Here are minimum direct gap, lattice parameter a and density for 6 crystals with the Heusler structure. None of these are measured. They were calculated with r2SCAN in GPAW. Unlike the other columns, the mean atomic mass is not computed. The formula gives it.

| crystal | minimum direct gap (eV) | a (Å) | density (g/cm³) | mean atomic mass (u) |
|---|---|---|---|---|
| Cs2IBr | 4.85 | 8.971 | 4.348 | 118 |
| CsK2P | 1.81 | 8.118 | 3.005 | 61 |
| RbKAu2 | 1.64 | 8.038 | 6.633 | 130 |
| CsLi2Sb | 1.59 | 7.693 | 3.918 | 67 |
| CsNa2Sb | 1.39 | 8.071 | 3.798 | 75 |
| CsNa2As | 1.19 | 7.718 | 3.667 | 63 |

Cs2IBr has the largest lattice parameter a, at 8.971 Å. CsLi2Sb has the smallest, at 7.693 Å. Lattice parameter a and minimum direct gap tend to go together. Where the lattice parameter a is larger, the minimum direct gap is usually larger too. Compare CsNa2Sb with RbKAu2. CsNa2Sb has the larger lattice parameter a: 8.071 Å against 8.038 Å. Its minimum direct gap is smaller, though: 1.39 eV against 1.64 eV.